# Surface energy, ionisation energy and electron affinity for films with (001) faces

For 11 films with (001) faces, the table reports surface energy, ionisation energy and electron affinity. All entries come from PBE calculations run in ABINIT.

```
crystal       crystal structure    film  surface energy (J/m²)  ionisation energy (eV)  electron affinity (eV)
Hg(001)                     bcc   5.7 Å                   0.07                     5.5                   3.895
KI(001)               rock salt  10.8 Å                   0.08                     5.7                   1.793
AgBr(001)             rock salt   5.8 Å                   0.10                     5.8                   4.460
TlI(001)              rock salt   3.6 Å                   0.10                     5.3                   2.603
KBr(001)              rock salt  16.8 Å                   0.14                     5.7                   1.556
KF(001)               rock salt  13.6 Å                   0.18                     6.0                   0.809
BaS(001)              rock salt   9.6 Å                   0.31                     4.2                   2.042
V4GaS8(001)               F-43m   4.9 Å                   0.31                     5.2                   5.107
GaN(001)              rock salt  12.8 Å                   0.83                     4.7                   4.615
MgO(001)              rock salt   8.5 Å                   0.89                     5.3                   1.706
Sc2AlN3(001)             I4/mmm   6.5 Å                   0.90                     3.0                   2.235
```

Among all entries, KF(001) shows the highest ionisation energy (6.0 eV) and Sc2AlN3(001) the lowest (3.0 eV). In general, a higher surface energy goes with a lower ionisation energy in this table.

KF(001) and Hg(001) run against this tendency: KF(001) has the higher surface energy of the two (0.18 J/m² against 0.07 J/m²), yet its ionisation energy is higher (6.0 eV against 5.5 eV). The comparison of MgO(001) with BaS(001) runs against the tendency too: surface energy is 0.89 J/m² for MgO(001) and 0.31 J/m² for BaS(001), so MgO(001) has the higher surface energy, but ionisation energy is 5.3 eV for MgO(001) and 4.2 eV for BaS(001), which makes it higher for MgO(001).